## Crystals that contain niobium, calculated Fermi velocity, mean nearest-neighbour distance and density of states near the Fermi level

GPAW calculations with PBEsol gave the Fermi velocity, mean nearest-neighbour distance and density of states near the Fermi level of the 8 crystals that contain niobium set out in the table. The mean atomic mass given in the table is simply taken from the formula of each crystal.

```
crystal           mean Fermi velocity (×10⁵ m/s)  mean nearest-neighbour distance (Å)  mean atomic mass (u)  DOS within 0.2 eV of the Fermi level (states/eV per atom)
NbN (Cm)                                    2.59                               2.0818                  53.5                                                      0.392
NbVCS (R3m)                                 3.50                               2.2077                  47.0                                                      0.536
Nb2GaRh (Pmmm)                              4.70                               2.6883                  89.6                                                      0.605
NbAl (C2/m)                                 3.63                               2.7778                  59.9                                                      0.635
ZrNbIr2 (Amm2)                              3.62                               2.6578                 142.1                                                      0.705
NbAlCoNi (Pmmm)                             3.41                               2.5381                  59.4                                                      0.779
Nb2FeRu (P4/mmm)                            3.29                               2.6578                  85.7                                                      0.842
NbCu (R-3m)                                 5.34                               2.7219                  78.2                                                      0.857
```

Where the mean nearest-neighbour distance is larger, the Fermi velocity is mostly higher as well, though not in every case. It does not hold for Nb2FeRu against NbVCS: mean nearest-neighbour distance 2.6578 Å against 2.2077 Å, but Fermi velocity 3.29 ×10⁵ m/s against 3.50 ×10⁵ m/s, so the Fermi velocity of Nb2FeRu is lower. The mean nearest-neighbour distance is largest for NbAl (2.7778 Å) and smallest for NbN (2.0818 Å).